Here we collect formation energy, band gap and density of 13 crystals that contain chlorine, each value calculated with PBEsol using VASP.

| crystal | structure | formation energy (eV/atom) | band gap (eV) | density (g/cm³) |
|---|---|---|---|---|
| Na6I5Cl | C2/m | -1.47 | 3.48 | 3.623 |
| Hg3PClO4 | P2_13 | -1.19 | 2.45 | 8.382 |
| Cs3Sb2Cl9 | P321 | -1.48 | 2.16 | 3.510 |
| Mg4AsBr3Cl2 | P-62m | -1.35 | 1.98 | 3.046 |
| Na2TiCl6 | Fm-3m | -1.66 | 1.92 | 2.387 |
| BiSeCl | Pnma | -0.67 | 1.64 | 6.453 |
| NaAgCl2 | P-3m1 | -1.12 | 1.48 | 3.990 |
| K4TaGaCl12 | R-3m | -1.63 | 1.42 | 2.829 |
| CsRbPbCl6 | F-43m | -1.38 | 1.24 | 3.868 |
| Ba2TlPCl2 | P-6m2 | -1.38 | 0.61 | 4.833 |
| Ag5IBrCl3 | Imm2 | -0.38 | 0.53 | 6.419 |
| K2GaCuCl6 | Fm-3m | -1.34 | 0.00 | 3.103 |
| Tl2GeSnCl6 | P4/mmm | -0.90 | 0.00 | 4.521 |

- The density is highest for Hg3PClO4 (8.382 g/cm³) and lowest for Na2TiCl6 (2.387 g/cm³).
- We see a general tendency for a higher formation energy to go with a higher density.
- Not every pair follows the pattern. For Mg4AsBr3Cl2 and Na6I5Cl, the formation energies are -1.35 eV/atom and -1.47 eV/atom, so Mg4AsBr3Cl2 has the higher formation energy, yet the densities are 3.046 g/cm³ and 3.623 g/cm³, and the density of Mg4AsBr3Cl2 is the lower one.